Mean nearest-neighbour distance and lattice parameter c calculated for crystals of space group Imm2

The mean nearest-neighbour distance and lattice parameter c shown here were obtained from HISS calculations in the unnamed plane-wave code for 8 crystals of space group Imm2. No calculation was needed for the mean atomic mass, as it was obtained from the formula of each crystal.

| crystal | mean nearest-neighbour distance (Å) | c (Å) | mean atomic mass (u) |
|---|---|---|---|
| Ti2NbMoN2 | 2.0395 | 8.2861 | 52.10 |
| Ti2VMoN2 | 1.9728 | 8.1953 | 45.11 |
| Ti2RuMoN2 | 2.0525 | 7.7131 | 53.46 |
| BaSrPb2O6 | 2.2200 | 5.9629 | 73.53 |
| BaSrZr2O6 | 2.1932 | 5.8685 | 50.34 |
| BaSrHf2O6 | 2.1875 | 5.8445 | 67.79 |
| Li3Co4Ni2Ge3 | 2.3651 | 5.5092 | 49.32 |
| Li3CoNi5Ge3 | 2.3807 | 5.4319 | 49.26 |

Of all the crystals in the table, Ti2NbMoN2 had the largest lattice parameter c (8.2861 Å), and Li3CoNi5Ge3 had the smallest lattice parameter c (5.4319 Å). I found that a larger lattice parameter c usually went together with a smaller mean nearest-neighbour distance. The trend was broken by BaSrPb2O6 and BaSrHf2O6: although the lattice parameter c of BaSrPb2O6 (5.9629 Å) was larger than that of BaSrHf2O6 (5.8445 Å), its mean nearest-neighbour distance (2.2200 Å) was larger than that of BaSrHf2O6 (2.1875 Å).